The formation energy, band gap and volume per atom in this table come from PBE calculations in SIESTA 5.4.2 and cover 11 crystals that contain fluorine. I expect the densities here to be slightly low, since PBE usually gives volumes a little above the measured ones.

```
crystal            formation energy (eV/atom)  band gap (eV)  volume per atom (Å³)
NaYF4 (R-3m)                           -3.754          6.764                 14.50
Na4AsF (R-3m)                          -1.073          0.000                 21.14
RbF (zinc blende)                      -2.759          4.653                 30.31
RbYF4 (R-3m)                           -3.804          6.952                 17.66
NaFeF3 (Cmcm)                          -2.390          0.000                 12.20
LiScN2F2 (P2_1/c)                      -2.049          0.000                 12.08
MgHgNF (P3m1)                          -0.898          0.000                 16.66
Na4BrF3 (Pm-3m)                        -2.381          4.941                 17.84
Y3Ge2F (P-4m2)                         -1.332          0.000                 24.11
Na3ZrF8 (Cmcm)                         -3.158          0.000                 15.87
Rb2PtF6 (P-3m1)                        -2.264          2.472                 17.67
```

The largest volume per atom in the table belongs to RbF (30.31 Å³), the smallest to LiScN2F2 (12.08 Å³). Knowing the formation energy of a crystal here tells you little about its volume per atom. For the crystals that contain rubidium, 3 in all, the volume per atom averages 21.88 Å³. For the remaining ones it averages 16.80 Å³.